## Calculated maximum gap near the Fermi level, defect formation energy and maximum atomic spin moment for a set of point defects in crystals that contain titanium

We report the maximum gap near the Fermi level, defect formation energy and maximum atomic spin moment of 6 point defects in crystals that contain titanium. All values were obtained from PBE calculations performed with Quantum ESPRESSO 7.5.

| crystal | crystal structure | defect | max. gap near the Fermi level (eV) | defect formation energy (eV) | max. spin moment of an atom (μB) |
|---|---|---|---|---|---|
| TiMnO3 | R3c | Mn-on-Ti antisite, cell of 40 atoms | 0.3 | 4.2 | 3.9 |
| ZrTi2Pb3O9 | P4mm | O vacancy (site 6 of 6), cell of 29 atoms | 1.2 | 5.0 | 0.0 |
| TiSiO4 | Cmmm | Si vacancy, −2% biaxial strain in the (001) plane, cell of 23 atoms | 1.4 | 12.3 | 0.8 |
| TiO2 | Pnma | Ti vacancy, cell of 23 atoms | 2.2 | 15.6 | 0.7 |
| HfTiO4 | Pmn2_1 | Hf vacancy, cell of 23 atoms | 2.4 | 16.5 | 0.8 |
| Ba2HfTiO6 | Amm2 | Ba vacancy, cell of 29 atoms | 2.9 | 8.5 | 0.2 |

- With some exceptions, the crystals with a larger maximum gap near the Fermi level also show a higher defect formation energy.
- This tendency is not without exceptions. Although the Ba vacancy in Ba2HfTiO6 has the larger maximum gap near the Fermi level (2.9 eV against 2.2 eV for the Ti vacancy in TiO2), its defect formation energy of 8.5 eV is lower than that of the Ti vacancy in TiO2, 15.6 eV.
- Of all entries, the Ba vacancy in Ba2HfTiO6 shows the largest maximum gap near the Fermi level, 2.9 eV, whereas the maximum gap near the Fermi level of the Mn-on-Ti antisite in TiMnO3, 0.3 eV, is the smallest.

Only neutral defects are treated, and the energies are referenced to the pure elements as the source and sink of exchanged atoms.